Lattice parameter a and minimum direct gap, crystals of space group I-42m that contain tellurium

Below are lattice parameter a and minimum direct gap of 18 crystals of space group I-42m that contain tellurium. All values were calculated with r2SCAN in the unnamed plane-wave code.

```
crystal,a (Å),minimum direct gap (eV)
Mg2AlAgTe4,6.4322,2.3
Zn4TeSe2S,5.7105,1.9
Mg2GaAgTe4,6.4346,1.7
NaZn2AlTe4,6.4334,1.7
BaNa2SiTe4,8.0675,1.4
Zn2AlAuTe4,6.1884,1.2
Zn2GaAgTe4,6.2323,1.2
Li2HgSiTe4,6.2275,1.2
Zn2GaCuTe4,6.0739,1.1
LiGa2CuTe4,6.0457,0.5
AlAgHg2Te4,6.4716,0.5
MgAg2SnTe4,6.4313,0.4
MgCu2GeTe4,6.1671,0.4
MgAg2GeTe4,6.3432,0.3
TiCu2HgTe4,6.1523,0.3
NaGa2CuTe4,6.1450,0.2
CdCu2GeTe4,6.1823,0.2
CdAg2SnTe4,6.4575,0.1
```

Sorting by lattice parameter a gives no clear trend in minimum direct gap.

Whether each crystal can be made is not shown by calculations of this kind, and some are known only on paper.